Calculations with PBEsol in CP2K gave the density of states near the Fermi level and net spin moment per atom of the 11 crystals that contain silicon shown below. Unlike the other columns, the mean atomic mass requires no calculation, only the formula.

| crystal | structure | DOS within 0.2 eV of the Fermi level (states/eV per atom) | net moment per atom (μB) | mean atomic mass (u) |
|---|---|---|---|---|
| CdCoIrSi | P4mm | 0.460 | 0.10 | 98 |
| HfTiSi | half-Heusler | 1.260 | 0.98 | 85 |
| Ru3Si | Fm-3m | 1.294 | 0.42 | 83 |
| LaCoSi | P4/nmm | 0.483 | 0.10 | 75 |
| CoRu3Si2Ge2 | Pm | 0.669 | 0.09 | 70 |
| MnCdCoSi | P4mm | 0.387 | 0.64 | 64 |
| LaMnSi2 | Cmcm | 0.382 | 0.47 | 63 |
| CoMoSi | half-Heusler | 1.398 | 0.18 | 61 |
| ZrTiCoSi2 | I-4m2 | 0.879 | 0.23 | 51 |
| Nb2MnSi6 | C222 | 0.254 | 0.10 | 45 |
| VSi3 | Pm-3n | 0.545 | 0.31 | 34 |

HfTiSi shows the largest net spin moment per atom of the set, 0.98 μB, and CoRu3Si2Ge2 the smallest, 0.09 μB. Sorting by density of states near the Fermi level gives no consistent order in net spin moment per atom.